For 10 point defects in crystals that contain boron we ran MACE-MPA-0 calculations in MACE. The table shows the resulting outward shift of the neighbours and maximum shift of a host atom.

\begin{tabular}{lrrrr}
\hline
crystal & crystal structure & defect & mean outward shift of neighbours (Å) & max. shift of a host atom (Å) \\
\hline
BP & zinc blende & P-on-B antisite, cell of 54 atoms & 0.2 & 0.175 \\
GaBO3 & R-3c & Ga vacancy, cell of 39 atoms & 0.1 & 0.167 \\
BPO4 & I-4 & P-on-B antisite, cell of 30 atoms & 0.1 & 0.672 \\
Ti2ReB2 & P4/mbm & Re vacancy, cell of 29 atoms & 0.0 & 0.132 \\
AlBN2 & R3m & Al vacancy, cell of 27 atoms & 0.0 & 0.147 \\
Ga5BP6 & P3m1 & Ga-on-P antisite (site 3 of 6), cell of 36 atoms & 0.0 & 0.118 \\
MgScB4 & Pmmm & Mg vacancy, cell of 23 atoms & 0.0 & 0.060 \\
Nb5Ge3B & P6\_3/mcm & Ge vacancy, cell of 35 atoms & 0.0 & 0.107 \\
LaLuRh6B4 & P6/mmm & Rh vacancy, cell of 35 atoms & 0.0 & 0.157 \\
Fe2B & I4/mcm & Fe vacancy, cell of 23 atoms & 0.0 & 0.106 \\
\hline
\end{tabular}

If you compare pairs of crystals, the one with the larger outward shift of the neighbours mostly also has the larger maximum shift of a host atom. The tendency does not hold for the P-on-B antisite in BP and the P-on-B antisite in BPO4. The outward shift of the neighbours of the P-on-B antisite in BP is 0.2 Å and that of the P-on-B antisite in BPO4 is 0.1 Å, but the maximum shift of a host atom of the P-on-B antisite in BP (0.175 Å) is smaller than that of the P-on-B antisite in BPO4 (0.672 Å).